This table holds calculated values of effective hole mass and minimum direct gap for 10 sheets that contain tellurium. The calculations used r2SCAN+D3(BJ) and were run in the unnamed code.

| crystal | form | hole mass (mₑ) | minimum direct gap (eV) |
|---|---|---|---|
| TiGeTe6 | single layer | 0.14 | 0.6 |
| ZrHf2Te2S4 | 2 layers | 0.24 | 1.2 |
| GaTeCl | 3 layers | 0.34 | 2.7 |
| Bi3SbTe6 | 3 layers | 0.44 | 0.7 |
| Bi2Sb2Te5Se | 2 layers | 0.61 | 0.7 |
| SiBiTe3 | 2 layers | 0.65 | 1.5 |
| ThTe3 | 2 layers | 1.08 | 0.9 |
| Mo3TeSeS4 | 3 layers | 1.40 | 0.7 |
| Ga2TeSe | 3 layers | 1.76 | 1.1 |
| Bi2Te3 | 3 layers | 2.22 | 0.7 |

At the top of the effective hole mass range stands Bi2Te3 with 2.22 mₑ. At the bottom stands TiGeTe6 with 0.14 mₑ. Sorting the crystals by effective hole mass gives no recognizable pattern in the minimum direct gap.